The table below lists the volume per atom and density of 13 crystals that contain antimony, calculated with LDA in Quantum ESPRESSO. The mean atomic mass listed in the table follows from the composition and requires no calculation.

```
crystal      structure  volume per atom (Å³)  mean atomic mass (u)  density (g/cm³)
GaAlSb2           P3m1                 27.99                  85.1             5.05
B2SbP            P-4m2                 14.17                  43.6             5.11
Y2SbP           P4/mmm                 24.75                  82.6             5.54
AlIn3Sb4         P-43m                 32.05                 107.3             5.56
Ga3InSb2As2       Amm2                 26.13                  89.7             5.70
B3Sb2As           Imm2                 16.03                  58.5             6.06
B6Sb5As           P3m1                 16.80                  62.4             6.17
La4SbAs3         Pm-3m                 29.19                 112.8             6.42
Sb2Te2Se          R-3m                 28.88                 115.5             6.64
BaCd2Sb2         P-3m1                 30.28                 121.1             6.64
Sb2Te2Se           R3m                 28.71                 115.5             6.68
Nb2FeRuSb2       P-4m2                 17.76                  97.7             9.13
HgSb              Pbca                 27.75                 161.2             9.64
```

There is a tendency for the mean atomic mass to increase along with the density: crystals with a higher density mostly have a higher mean atomic mass. An exception is B3Sb2As: its density (6.06 g/cm³) is higher than that of GaAlSb2 (5.05 g/cm³), yet its mean atomic mass (58.5 u) is lower than that of GaAlSb2 (85.1 u). Although the atoms of GaAlSb2 are heavier, it is the less dense of the two because they take up more room, with a volume per atom of 27.99 Å³ against 16.03 Å³ for B3Sb2As. Since density is the mean atomic mass divided by the volume per atom, this accounts for the difference entirely.